**Point defects in crystals that contain molybdenum compared by maximum shift of a host atom and defect formation energy**

The following table collects calculated maximum shift of a host atom and defect formation energy for 10 point defects in crystals that contain molybdenum. We obtain them with PET-OMAD-S+D3(BJ) in UPET.

```
crystal     crystal structure                                            defect  max. shift of a host atom (Å)  defect formation energy (eV)
W2Mo2Se5S3                 Pm                 Cu interstitial, cell of 25 atoms                            0.2                         1.129
MoSi2                  P6_222                      Mo vacancy, cell of 26 atoms                            0.1                         3.708
Mo4Se3S5                 P3m1  Se-on-S antisite (site 5 of 5), cell of 36 atoms                            0.1                         0.581
WMo3S8                  P-6m2  W-on-Mo antisite (site 2 of 2), cell of 48 atoms                            0.0                         0.166
WMoSeS3                  P3m1                      Se vacancy, cell of 23 atoms                            0.0                         2.927
W2MoSi6                  C222                W-on-Mo antisite, cell of 36 atoms                            0.0                         0.579
MoTeSe                  P-6m2                 Te interstitial, cell of 25 atoms                            2.8                         4.148
W3MoSe2S6                  Cm         S vacancy (site 5 of 6), cell of 35 atoms                            0.1                         3.518
WMoS4                   P-6m2        S vacancy (next to 3 Mo), cell of 23 atoms                            0.0                         3.483
Mo2TeSe2S                P3m1                 Te interstitial, cell of 25 atoms                            2.7                         3.964
```

In most cases, a crystal with a higher defect formation energy also shows a larger maximum shift of a host atom. The tendency does not hold for the S vacancy in WMoS4 and the Se-on-S antisite in Mo4Se3S5. Although the S vacancy in WMoS4 has a higher defect formation energy (3.483 eV against 0.581 eV), its maximum shift of a host atom is smaller than that of the Se-on-S antisite in Mo4Se3S5 (0.0 Å against 0.1 Å). Of all entries, the Te interstitial in MoTeSe has the highest defect formation energy, at 4.148 eV, and the W-on-Mo antisite in WMo3S8 the lowest defect formation energy, at 0.166 eV.

Neutral defects are considered throughout, and the energies use the pure elements as the reservoir for exchanged atoms.